Calculated bulk modulus, minimum optical phonon frequency, Young's modulus and formation energy of crystals of space group Pm that contain germanium

Below are 11 crystals of space group Pm that contain germanium with their bulk modulus, minimum optical phonon frequency, Young's modulus and formation energy. All values were calculated with PET-OMat-S using UPET.

| crystal | bulk modulus (GPa) | min. optical phonon at Γ (cm⁻¹) | Young's modulus (GPa) | formation energy (eV/atom) |
|---|---|---|---|---|
| Ti4GeSn2C | 7.96 | 26 | 38 | -0.067 |
| Si3Ge2PbC2 | 66.30 | 32 | 92 | 0.269 |
| Ni2Pd4SiGe2 | 145.83 | 74 | 112 | -0.483 |
| Pd4Pt2SiGe2 | 163.13 | 33 | 114 | -0.548 |
| NiPd3Si3Ge | 139.08 | 93 | 132 | -0.460 |
| Ti4Nb4Si5Ge3 | 132.05 | 27 | 141 | -0.396 |
| VPtSiGe | 146.02 | 80 | 167 | -0.384 |
| NiPtIr2Ge4 | 152.68 | 71 | 176 | -0.371 |
| CoNi7Si3Ge | 189.51 | 104 | 178 | -0.473 |
| NiIr3Si2Ge2 | 173.29 | 85 | 179 | -0.483 |
| ZrSi7Ge3C5 | 124.96 | 84 | 199 | 0.115 |

The highest formation energy in the table belongs to Si3Ge2PbC2 (0.269 eV/atom), the lowest to Pd4Pt2SiGe2 (-0.548 eV/atom). Where the formation energy is higher, the bulk modulus is mostly lower. NiPtIr2Ge4 and NiPd3Si3Ge do not fit. The formation energy is higher for NiPtIr2Ge4 (-0.371 eV/atom against -0.460 eV/atom), while the bulk modulus of NiPtIr2Ge4 is higher (152.68 GPa against 139.08 GPa). For the 3 crystals that contain carbon, the mean formation energy is 0.106 eV/atom, against -0.450 eV/atom for the others.

The list may include crystals that cannot be made. Such calculations do not decide this, and some entries exist only on paper.